**Calculated volume per atom and band gap for crystals that contain lithium**

We ran vdW-DF-cx calculations in VASP for 11 crystals that contain lithium, and the table shows the resulting volume per atom and band gap.

```
crystal               volume per atom (Å³)  band gap (eV)
LiSbTe2 (R-3m)                      27.683           0.71
LiAg2 (cubic Laves)                 18.923           0.00
LiTaO3 (R3c)                        10.639           3.71
Li2PbBiP (P4mm)                     24.354           0.00
LiCrTe2 (P-3m1)                     22.465           0.00
Li2PbBiN (P4mm)                     19.202           0.00
LiTa2AgO6 (R3)                      11.495           2.20
LiZn2Au (Heusler)                   14.562           0.00
Li2HCl (R-3m)                       13.251           4.11
Li2Se (antifluorite)                18.213           2.95
LiN3 (C2/m)                         10.698           3.68
```

The volume per atom mostly runs against the band gap: when the band gap is larger, the volume per atom is usually smaller. One exception is LiSbTe2. Its band gap is larger than that of LiAg2 (0.71 eV against 0.00 eV), yet its volume per atom is larger (27.683 Å³ against 18.923 Å³). Li2HCl likewise does not follow the tendency when set against LiN3. With 4.11 eV, its band gap is larger than the 3.68 eV of LiN3, while its volume per atom is larger, at 13.251 Å³ compared with 10.698 Å³.